## Films that contain germanium compared by ionisation energy, electron affinity and mean nearest-neighbour distance

Below are ionisation energy, electron affinity and mean nearest-neighbour distance for 8 films that contain germanium. All values come from PBEsol calculations run in the unnamed plane-wave code.

```
crystal            crystal structure                     film  ionisation energy (eV)  electron affinity (eV)  mean nearest-neighbour distance (Å)
Ti2Pt2SiGe(11-20)                R3m                   10.4 Å                   4.314                   4.178                                2.480
Ti2Ni2SiGe(110)                    –   8 Å, Si at the surface                   4.092                   4.045                                2.342
ZrGeO4(100)                     C2/m                   16.9 Å                   6.763                   3.363                                1.854
Ge3N4(0001)                   P6_3/m                    7.7 Å                   5.984                   5.142                                1.798
Al2Ga2GeO8(001)                 C2/m                   22.9 Å                   6.759                   5.254                                1.831
SiGeSnN4(100)                      –  14 Å, Sn at the surface                   4.996                   4.875                                1.802
GeSn3C2(11-20)                  P3m1                    3.8 Å                   4.824                   4.195                                2.166
GeO2(001)                   P4_12_12                   10.8 Å                   8.067                   5.925                                1.728
```

At 8.067 eV, the ionisation energy of GeO2(001) is the highest in the table. At 4.092 eV, that of Ti2Ni2SiGe(110) is the lowest. In general, the mean nearest-neighbour distance decreases as the ionisation energy increases, though not in every case. Compare ZrGeO4(100) and Ge3N4(0001). With 6.763 eV, the ionisation energy of ZrGeO4(100) is higher than the 5.984 eV of Ge3N4(0001), yet its mean nearest-neighbour distance, 1.854 Å, is larger than 1.798 Å. Splitting the table by whether the crystals contain oxygen gives a mean ionisation energy of 7.196 eV for those 3 and 4.842 eV for the others.